Calculated electron affinity, ionisation energy and band gap for films that contain oxygen

This table contains 14 films that contain oxygen with their electron affinity, ionisation energy and band gap, calculated with vdW-DF2 in SIESTA. Before the property calculations, each structure was relaxed with PBEsol.

| crystal | crystal structure | film | electron affinity (eV) | ionisation energy (eV) | band gap (eV) |
|---|---|---|---|---|---|
| CaCdS2O8(010) | Amm2 | 3.5 Å | 4.420 | 7.48 | 3.07 |
| ZnCd2HgO4(11-20) | P3m1 | 3.5 Å | 4.211 | 5.48 | 1.27 |
| KIO3(010) | P2_1/m | 6.4 Å | 2.838 | 6.66 | 3.83 |
| LuVO4(001) | I4_1/a | 5.5 Å | 4.691 | 7.66 | 2.97 |
| Ga2O3(100) | C2/m | 11.9 Å | 5.267 | 7.40 | 2.14 |
| InGaZnO4(11-20) | R3m | 8.3 Å | 4.921 | 6.41 | 1.49 |
| Mg2SiSnO6(100) | – | 10 Å, Sn at the surface | 4.374 | 6.71 | 2.33 |
| CdSnO3(0001) | R-3 | 5.0 Å | 4.424 | 6.29 | 1.87 |
| YTaO4(010) | P2/c | 5.4 Å | 3.154 | 7.82 | 4.67 |
| Pb2O3(010) | Cmcm | 16.6 Å | 4.253 | 5.34 | 1.09 |
| Sc2O3(0001) | R-3c | 9.4 Å | 4.202 | 8.31 | 4.11 |
| MgSiO3(100) | – | 10 Å, Si at the surface | 3.600 | 6.78 | 3.18 |
| ZrHfO4(001) | P2_1/c | 10.7 Å | 3.284 | 6.70 | 3.42 |
| MgGeO3(001) | C2/c | 5.1 Å | 4.105 | 6.83 | 2.73 |

Ionisation energy: maximum 8.31 eV for Sc2O3(0001), minimum 5.34 eV for Pb2O3(010). Crystals with a larger band gap tend to have a higher ionisation energy. One exception: band gap is 3.83 eV for KIO3(010) and 2.14 eV for Ga2O3(100), while ionisation energy is 6.66 eV for KIO3(010) and 7.40 eV for Ga2O3(100), so the ionisation energy of KIO3(010) is lower despite its larger band gap. A further exception is ZrHfO4(001), which has the larger band gap (3.42 eV against 2.97 eV for LuVO4(001)), yet its ionisation energy is lower than that of LuVO4(001) (6.70 eV against 7.66 eV).